### Calculated formation energy and lattice parameter a of crystals of space group P3m1 that contain nitrogen

This table holds the formation energy and lattice parameter a that I calculated for 9 crystals of space group P3m1 that contain nitrogen. The calculations were done with SCAN in VASP 6.6.1.

```
crystal   formation energy (eV/atom)  a (Å)
In3AsPN                      -0.0562  3.989
In2PN                        -0.0205  3.832
YGaN2                        -1.0245  3.531
Al2PN                        -0.8550  3.459
GaIn3N4                      -0.1697  3.452
InBPN                        -0.2484  3.350
GaBPN                        -0.5062  3.184
HfTiNbN3                     -1.6570  3.110
TiTaNbN3                     -1.3180  3.050
```

The formation energy and the lattice parameter a tend to rise together: a higher formation energy usually comes with a larger lattice parameter a. An exception is InBPN: its formation energy (-0.2484 eV/atom) is higher than that of YGaN2 (-1.0245 eV/atom), yet its lattice parameter a (3.350 Å) is smaller than that of YGaN2 (3.531 Å). I find the highest formation energy for In2PN (-0.0205 eV/atom) and the lowest for HfTiNbN3 (-1.6570 eV/atom). I separated the 4 crystals that contain indium from the rest. Their mean formation energy is -0.1237 eV/atom, that of the rest -1.0721 eV/atom.